Crystals that contain aluminium: density of states near the Fermi level, elastic constant C44, elastic constant C33 and Fermi velocity

Using PBEsol in VASP 6.6.1, density of states near the Fermi level, elastic constant C44, elastic constant C33 and Fermi velocity were calculated for 8 crystals that contain aluminium, and the table gives the results.

| crystal | DOS within 0.2 eV of the Fermi level (states/eV per atom) | C44 (GPa) | C33 (GPa) | mean Fermi velocity (×10⁵ m/s) |
|---|---|---|---|---|
| SrAl2 (P6/mmm) | 0.54 | 40.04 | 23.80 | 6.3 |
| BaAlSn (P-6m2) | 0.52 | 31.04 | 54.74 | 4.9 |
| AlAgTe2 (P3m1) | 0.19 | 10.92 | 124.66 | 2.9 |
| TiAlCo (I4mm) | 0.94 | 98.58 | 196.17 | 2.3 |
| Al2Co (I4/mmm) | 0.47 | 148.13 | 209.85 | 3.3 |
| AlCuAu2 (I-4m2) | 0.25 | 45.64 | 219.57 | 9.3 |
| AlCuIrRu (P4mm) | 0.86 | 183.08 | 243.01 | 2.7 |
| NbAlPtRu (P4mm) | 0.72 | 121.36 | 311.86 | 3.9 |

Looking at the elastic constant C33 alone, the range runs from 23.80 GPa for SrAl2 to 311.86 GPa for NbAlPtRu. The elastic constant C44 and the elastic constant C33 tend to rise together: a crystal whose elastic constant C44 is higher usually has a higher elastic constant C33. SrAl2 runs against this: its elastic constant C44 is higher than that of AlAgTe2 (40.04 GPa against 10.92 GPa), yet its elastic constant C33, 23.80 GPa, is lower than the 124.66 GPa of AlAgTe2.